Calculations with rev-vdW-DF2 in VASP give the electron affinity, ionisation energy and band gap of the 11 films that contain aluminium listed here. Structural relaxation was done beforehand with PBEsol, a different method from that of the calculations themselves.

| crystal | crystal structure | film | electron affinity (eV) | ionisation energy (eV) | band gap (eV) |
|---|---|---|---|---|---|
| YAl2N3(110) | Cmc2_1 | 15.0 Å | 2.115 | 4.010 | 1.90 |
| ScAlN2(11-20) | R-3m | 9.1 Å | 3.097 | 4.010 | 0.91 |
| ScAlInN3(11-20) | P3m1 | 9.4 Å | 4.051 | 4.447 | 0.40 |
| AlInSbP(11-20) | R3m | 10.5 Å | 4.532 | 4.864 | 0.33 |
| Al4C3(11-20) | R-3m | 8.3 Å | 3.996 | 4.965 | 0.97 |
| AlGa2As3(100) | Imm2 | 10.1 Å | 4.463 | 5.207 | 0.74 |
| Al4AsP3(010) | Cm | 5.9 Å | 5.296 | 5.669 | 0.37 |
| GaAlN2(11-20) | P3m1 | 9.4 Å | 3.773 | 6.048 | 2.27 |
| LiAlS2(11-20) | P3m1 | 11.3 Å | 3.792 | 6.204 | 2.41 |
| AlInO3(11-20) | R3c | 10.3 Å | 5.010 | 6.857 | 1.85 |
| Al2O3(0001) | R-3c | 13.0 Å | 2.133 | 6.881 | 4.75 |

- There is a tendency for the band gap to be smaller where the electron affinity is larger.
- The trend does not hold everywhere. Compared with ScAlInN3(11-20), AlInO3(11-20) has a larger electron affinity (5.010 eV against 4.051 eV), but its band gap is larger (1.85 eV against 0.40 eV).
- LiAlS2(11-20) and YAl2N3(110) also go against the trend. LiAlS2(11-20) has the larger electron affinity of the two, 3.792 eV against 2.115 eV, and still its band gap is larger, with 2.41 eV for LiAlS2(11-20) and 1.90 eV for YAl2N3(110).
- Grouping the table shows a mean electron affinity of 4.531 eV among the 3 crystals that contain indium and of 3.583 eV among the remainder.